# Table of surface energy and ionisation energy for films with (010) faces

Values of surface energy and ionisation energy for 9 films with (010) faces are given below. They were computed with VASP using PBEsol.

| crystal | crystal structure | film | surface energy (J/m²) | ionisation energy (eV) |
|---|---|---|---|---|
| GaCuTeSe(010) | Cc | 8.2 Å | 0.39 | 5.03 |
| Al2Ga2SbAsP2(010) | Cm | 4.0 Å | 0.59 | 5.48 |
| PdSeS(010) | P2_1/c | 8.6 Å | 0.61 | 4.84 |
| AlGaPN(010) | Cm | 3.5 Å | 0.64 | 5.81 |
| MgSiP2(010) | Pna2_1 | 12.1 Å | 0.75 | 5.63 |
| CaAgSb(010) | Pnma | 6.8 Å | 0.84 | 4.20 |
| LaTaO4(010) | C2/c | 5.7 Å | 1.15 | 6.82 |
| GaIn3N4(010) | Cm | 8.6 Å | 1.43 | 5.45 |
| ScInN2(010) | Cm | 5.3 Å | 1.57 | 4.45 |

In this table, surface energy does not follow ionisation energy in any clear way.